# Gap between filled and empty levels and distance to the site's neighbours of point defects in crystals that contain phosphorus

Here we give the gap between filled and empty levels and distance to the site's neighbours for 13 point defects in crystals that contain phosphorus. These are calculated values, obtained with HSE06 in the unnamed plane-wave code.

| crystal | crystal structure | defect | gap between filled and empty levels (eV) | mean distance to neighbours (Å) |
|---|---|---|---|---|
| BaMg2P2O8 | R-3 | 12.5% As | 6.97 | 1.68 |
| MgPSe3 | – | S-doped, sheet, cell of 40 atoms | 3.08 | 2.04 |
| CuPN2 | I-42d | Sb-doped, cell of 40 atoms | 2.91 | 1.94 |
| AuPO4 | C2/c | 12.5% Se | 2.45 | 2.18 |
| CdP2 | Pna2_1 | Zn-doped, cell of 24 atoms | 2.07 | 2.46 |
| Na3InP2O8 | C2/m | Si-doped, cell of 56 atoms | 2.02 | 1.63 |
| CdSnP2 | I-42d | Ge-doped, cell of 40 atoms | 1.20 | 2.36 |
| Zn3P2 | P4_2/nmc | Cd-doped, cell of 40 atoms | 1.14 | 2.60 |
| Zn2PN3 | Cmc2_1 | Se-doped, cell of 36 atoms | 1.13 | 2.32 |
| Ga3B4P7 | I-4m2 | 25% Sn | 0.00 | 2.53 |
| Ga2In5As5P2 | R3m | Ge-doped, cell of 42 atoms | 0.00 | 2.55 |
| YP5 | P2_1/m | Sr-doped, cell of 36 atoms | 0.00 | 3.12 |
| Ga7SbAs3P3 | Imm2 | Si-doped, cell of 28 atoms | 0.00 | 2.34 |

Si-doped Na3InP2O8 and Sr-doped YP5 mark the lower and upper limits of the distance to the site's neighbours, with 1.63 Å and 3.12 Å respectively. In this set, a larger distance to the site's neighbours generally comes with a smaller gap between filled and empty levels, although the relation is not strict. The rule does not hold for every pair. Although Cd-doped Zn3P2 has the larger distance to the site's neighbours (2.60 Å, compared with 2.34 Å for Si-doped Ga7SbAs3P3), its gap between filled and empty levels of 1.14 eV is larger than the 0.00 eV of Si-doped Ga7SbAs3P3.